## Crystals of space group Fm-3m that contain oxygen: refractive index, lattice parameter a and minimum direct gap

VASP 6.6.1 calculations with PBEsol give the refractive index, lattice parameter a and minimum direct gap listed here for 8 crystals of space group Fm-3m that contain oxygen.

| crystal | long-wavelength refractive index | a (Å) | minimum direct gap (eV) |
|---|---|---|---|
| Ca2TiSnO6 | 2.217 | 7.8705 | 3.2 |
| Sr2ZnWO6 | 2.190 | 7.9373 | 3.1 |
| Ba2TaAlO6 | 2.171 | 7.9660 | 3.6 |
| ZrGe2SnO6 | 2.825 | 8.0966 | 1.6 |
| KLaZr2O6 | 2.261 | 8.2440 | 2.7 |
| YNbPb2O6 | 2.659 | 8.3264 | 2.2 |
| Ba2CdWO6 | 2.203 | 8.3341 | 3.3 |
| Ba2LaNbO6 | 2.211 | 8.6510 | 3.1 |

ZrGe2SnO6 has the highest refractive index in the table, 2.825, and Ba2TaAlO6 the lowest, 2.171. The refractive index and the minimum direct gap tend to move in opposite directions: a higher refractive index mostly comes with a smaller minimum direct gap.

Compare Ca2TiSnO6 and Sr2ZnWO6: the refractive index is higher for Ca2TiSnO6 (2.217, against 2.190), but the minimum direct gap is larger (3.2 eV, against 3.1 eV). Split by whether they contain barium, the crystals give mean refractive index values of 2.195 (3 crystals) and 2.430 (the rest).